This section collects the ionisation energy, minimum direct gap and electron affinity of 11 films that contain sulfur. Every value was obtained from HSEsol calculations carried out in VASP. The crystal structures were not relaxed with the method used for the properties but, in a preceding step, with PBE.

```json
[
  {"crystal": "MgZnSeS(11-20)", "crystal structure": "P3m1", "film": "6.1 Å", "ionisation energy (eV)": 6.731, "minimum direct gap (eV)": 3.62, "electron affinity (eV)": 3.11},
  {"crystal": "Cd2SeS(11-20)", "crystal structure": "P3m1", "film": "6.4 Å", "ionisation energy (eV)": 6.608, "minimum direct gap (eV)": 2.71, "electron affinity (eV)": 3.89},
  {"crystal": "Zn3Se2S(10-10)", "crystal structure": "P6_3mc", "film": "3.4 Å", "ionisation energy (eV)": 6.441, "minimum direct gap (eV)": 3.33, "electron affinity (eV)": 3.11},
  {"crystal": "Zn2SeS(10-10)", "crystal structure": "P6_3mc", "film": "6.8 Å", "ionisation energy (eV)": 6.393, "minimum direct gap (eV)": 2.61, "electron affinity (eV)": 3.79},
  {"crystal": "CdHgSeS(11-20)", "crystal structure": "P3m1", "film": "8.6 Å", "ionisation energy (eV)": 6.377, "minimum direct gap (eV)": 1.94, "electron affinity (eV)": 4.44},
  {"crystal": "Hg2SeS(11-20)", "crystal structure": "P3m1", "film": "8.7 Å", "ionisation energy (eV)": 6.246, "minimum direct gap (eV)": 1.57, "electron affinity (eV)": 4.68},
  {"crystal": "In2TeS(100)", "crystal structure": "Pmn2_1", "film": "6.4 Å", "ionisation energy (eV)": 5.824, "minimum direct gap (eV)": 0.89, "electron affinity (eV)": 4.93},
  {"crystal": "Li2ScBiS4(010)", "crystal structure": "C2/m", "film": "9.5 Å", "ionisation energy (eV)": 5.641, "minimum direct gap (eV)": 2.05, "electron affinity (eV)": 3.83},
  {"crystal": "AgBiS(010)", "crystal structure": "Pnma", "film": "4.4 Å", "ionisation energy (eV)": 5.499, "minimum direct gap (eV)": 0.97, "electron affinity (eV)": 4.64},
  {"crystal": "Al2CS(11-20)", "crystal structure": "R3m", "film": "13.8 Å", "ionisation energy (eV)": 5.279, "minimum direct gap (eV)": 1.59, "electron affinity (eV)": 3.70},
  {"crystal": "Sn2SeS(11-20)", "crystal structure": "R-3m", "film": "8.4 Å", "ionisation energy (eV)": 5.056, "minimum direct gap (eV)": 1.51, "electron affinity (eV)": 3.65}
]
```

The minimum direct gap and the electron affinity broadly move in opposite directions. Where the minimum direct gap is larger, the electron affinity is usually smaller. Comparing Cd2SeS(11-20) with Sn2SeS(11-20) shows a departure from the tendency: Cd2SeS(11-20) has the larger minimum direct gap (2.71 eV versus 1.51 eV) but the larger electron affinity (3.89 eV versus 3.65 eV). The minimum direct gap is nearly identical for Hg2SeS(11-20) and Al2CS(11-20), at 1.57 eV and 1.59 eV, but their electron affinity differs markedly, being 4.68 eV and 3.70 eV respectively. For the 3 crystals that contain zinc, the electron affinity averages 3.34 eV. The remaining entries average 4.22 eV.